Results for crystals of space group I-4m2: minimum direct gap and effective hole mass

This table covers 10 crystals of space group I-4m2. For each of them it gives the minimum direct gap and effective hole mass. The values come from TASK calculations run in GPAW. Before these calculations, all structures were relaxed with PBEsol.

| crystal | minimum direct gap (eV) | hole mass (mₑ) |
|---|---|---|
| B3SbP2 | 0.6 | 0.21 |
| Cd2HgTe2Se | 1.1 | 0.20 |
| Zn2HgTe2Se | 1.3 | 0.22 |
| Ga3SbP2 | 1.3 | 0.19 |
| Mg2HgTe2Se | 2.0 | 0.42 |
| Al2GaAs3 | 2.4 | 0.25 |
| KLiCdTe2 | 2.8 | 0.53 |
| ScGa2N3 | 3.6 | 0.75 |
| AlGa2N3 | 3.7 | 0.50 |
| KLiMgTe2 | 4.1 | 0.71 |

KLiMgTe2 has the largest minimum direct gap of the table, 4.1 eV. B3SbP2 has the smallest, 0.6 eV. Crystals with a larger minimum direct gap mostly have a larger effective hole mass as well.

Ga3SbP2 and B3SbP2 go against this tendency. Ga3SbP2 has the larger minimum direct gap, 1.3 eV against 0.6 eV. Yet its effective hole mass is smaller, 0.19 mₑ against 0.21 mₑ. Split the table into the 3 crystals that contain selenium and the others. The mean minimum direct gap is 1.5 eV in the first group. It is 2.6 eV in the second. These calculations do not show whether every crystal here can be made. Some of them exist only on paper.